### Crystals with the rock-salt structure: calculated mean nearest-neighbour distance and density

The table below collects the mean nearest-neighbour distance and density of 12 crystals with the rock-salt structure, all of which were calculated at the WC level with SIESTA 5.4.2.

| crystal | mean nearest-neighbour distance (Å) | density (g/cm³) |
|---|---|---|
| SnTe | 3.17 | 6.44 |
| AuBr | 2.84 | 10.02 |
| GeSe | 2.81 | 5.65 |
| BaO | 2.76 | 6.09 |
| PbO | 2.60 | 10.50 |
| ScS | 2.58 | 3.74 |
| MoP | 2.46 | 7.05 |
| LuN | 2.36 | 12.00 |
| InN | 2.34 | 8.36 |
| ZnO | 2.13 | 6.98 |
| GaN | 2.13 | 7.22 |
| VN | 2.05 | 6.29 |

The mean nearest-neighbour distances do not follow the densities in any recognisable way across these crystals. The density spans the range from 3.74 g/cm³ for ScS to 12.00 g/cm³ for LuN.